The data set covers 7 crystals that contain lanthanum. Their band gaps are computed values, from HSE06 calculations run in VASP 6.6.1. Geometry relaxation was done separately with PBE, and the resulting structures were used as they stood. The mean atomic mass is not a calculated result. It follows directly from the chemical formula.

```
crystal       structure  mean atomic mass (u)  band gap (eV)
La2Te2BrCl       P2_1/c                   108           1.51
La2CdS4          spinel                    74           2.03
CsLaZnTe3          Cmcm                   120           2.34
RbKLa2Sn4O12     I4/mmm                    53           2.53
LiLaTi2O6         I-42m                    34           3.51
LaGdO3             P3m1                    69           5.53
LaGa3B4O12          R32                    29           6.19
```

There is a broad tendency for a higher mean atomic mass to go with a smaller band gap. The trend does not hold for CsLaZnTe3 and La2Te2BrCl. Although CsLaZnTe3 has the higher mean atomic mass of the two (120 u versus 108 u), its band gap of 2.34 eV is larger than that of La2Te2BrCl (1.51 eV).

Of the crystals listed, La2Te2BrCl has the smallest band gap (1.51 eV) and LaGa3B4O12 the largest (6.19 eV). Taking only the 4 crystals that contain oxygen, the mean band gap comes to 4.44 eV. The other crystals give a mean of 1.96 eV.

These calculations do not show whether all of these crystals can be made, and some of them exist only on paper.